Listed are 9 crystals that contain oxygen and their mean nearest-neighbour distance and density. The calculations used SevenNet-0 and were carried out in SevenNet.

```
crystal             mean nearest-neighbour distance (Å)  density (g/cm³)
CeO (rock salt)                                  2.4915             8.38
Ca2Pt3O8 (R-3m)                                  2.0957             7.41
HfSiSn2O8 (Cmm2)                                 1.9262             6.96
Ba2NbBiO6 (P4/mmm)                               2.2788             6.83
MgZnSn2O6 (R3)                                   2.0629             5.94
LaTiSO2 (P4/mmm)                                 2.2486             5.46
ZrHfSi2O8 (P2)                                   1.8131             5.44
SnSO3 (P2_1/m)                                   1.6994             4.02
BaLi2MgP2O8 (P-3)                                1.7561             3.74
```

Crystals with a larger mean nearest-neighbour distance tend to have a higher density as well. Not every crystal fits. LaTiSO2 has the larger mean nearest-neighbour distance (2.2486 Å, against 1.9262 Å for HfSiSn2O8) but the lower density (5.46 g/cm³, against 6.96 g/cm³). Among these crystals, CeO has the highest density (8.38 g/cm³) and BaLi2MgP2O8 the lowest density (3.74 g/cm³).